Computed lattice parameter a and density of states near the Fermi level for a set of crystals of space group R3m that contain gold

Calculations with PBE in GPAW 26.7.0 supply the lattice parameter a and density of states near the Fermi level of the 10 crystals of space group R3m that contain gold gathered in the following table. As for the mean atomic mass, it follows from the formula and involves no calculation.

| crystal | mean atomic mass (u) | a (Å) | DOS within 0.2 eV of the Fermi level (states/eV per atom) |
|---|---|---|---|
| Ag3Au3Sn2 | 144 | 4.817 | 0.22 |
| InAuTe2 | 142 | 4.623 | 0.24 |
| GaAuTe2 | 130 | 4.523 | 0.27 |
| Li2ZnCd4Au | 91 | 4.685 | 0.28 |
| Li2Cd4AuPt | 107 | 4.697 | 0.29 |
| Li2Cd4CuAu | 91 | 4.662 | 0.29 |
| ScAuTe2 | 124 | 4.500 | 0.42 |
| AuSbTe2 | 143 | 4.232 | 0.61 |
| InAuSb2 | 139 | 4.532 | 0.65 |
| CoAuSe2 | 103 | 3.947 | 0.85 |

At the top of the range in lattice parameter a stands Ag3Au3Sn2 with 4.817 Å, while CoAuSe2, with 3.947 Å, sits at the bottom. Where the density of states near the Fermi level is higher, the lattice parameter a is usually smaller. For Li2Cd4AuPt, the density of states near the Fermi level of 0.29 states/eV per atom exceeds the 0.24 states/eV per atom of InAuTe2, yet its lattice parameter a is larger, 4.697 Å against 4.623 Å, contrary to the trend. A further exception is found for Li2Cd4CuAu and GaAuTe2. Li2Cd4CuAu has the higher density of states near the Fermi level (0.29 states/eV per atom against 0.27 states/eV per atom), yet its lattice parameter a of 4.662 Å is larger than the 4.523 Å of GaAuTe2.